Crystals of three elements compared by effective hole mass and band gap

This table summarises the effective hole mass and band gap of 11 crystals of three elements. The values are not measured but were calculated with PBEsol+D3 in SIESTA 5.4.2. The structures used here are those obtained from a previous relaxation with r2SCAN.

| crystal | hole mass (mₑ) | band gap (eV) |
|---|---|---|
| MgCd3O4 (Amm2) | 0.249 | 0.31 |
| Ga2AsP (Pmn2_1) | 0.157 | 1.08 |
| SrPbO3 (P6_3mc) | 2.276 | 1.31 |
| MgZn3O4 (Amm2) | 0.645 | 1.40 |
| Zn2SeS (R3m) | 0.293 | 1.58 |
| Cd5Te4Se (I-4m2) | 0.144 | 0.57 |
| Sr3Si2Sb4 (C2/c) | 0.285 | 0.56 |
| Zn5HgTe6 (Cm) | 0.157 | 0.92 |
| Al3InO6 (R3) | 2.169 | 3.67 |
| Sr3Si2As4 (C2/c) | 0.360 | 0.97 |
| Si3GeO8 (C2) | 2.333 | 4.86 |

Of the crystals listed, Si3GeO8 has the largest band gap, at 4.86 eV, and MgCd3O4 the smallest band gap, at 0.31 eV. The table shows a broad tendency for the effective hole mass to follow the band gap: where the band gap is larger, the effective hole mass is usually larger too.

Ga2AsP departs from this tendency. Its band gap is larger than that of Sr3Si2Sb4 (1.08 eV against 0.56 eV), yet its effective hole mass is smaller (0.157 mₑ against 0.285 mₑ). The 5 crystals that contain oxygen have a mean band gap of 2.31 eV, compared with 0.95 eV for the remainder.

It is generally found that PBEsol+D3 yields band gaps smaller than those measured.